What follows is a table of band gap and lattice parameter a for 9 crystals of space group Pmm2 that contain selenium, computed with PBE+D3(BJ) in the unnamed plane-wave code. As a rule, PBE+D3(BJ) underestimates band gaps compared with measurement.

| crystal | band gap (eV) | a (Å) |
|---|---|---|
| ZnHgTeSe | 0.00 | 4.399 |
| ZnCdTeSe | 0.47 | 4.391 |
| ZnPbTeSe | 0.00 | 4.279 |
| ZnBeTeSe | 1.45 | 3.929 |
| Zr3TiSe8 | 0.22 | 3.685 |
| ZrHfTi2Se8 | 0.00 | 3.613 |
| W3MoSe8 | 0.82 | 3.279 |
| W2SeS3 | 0.86 | 3.185 |
| Cu2TeSe | 0.00 | 3.047 |

Comparing band gap with lattice parameter a across the table, I don't see a clear pattern. For the 4 entries that contain zinc, the mean lattice parameter a comes to 4.250 Å. The remaining crystals average 3.362 Å. ZnHgTeSe has the largest lattice parameter a here (4.399 Å), and Cu2TeSe the smallest (3.047 Å).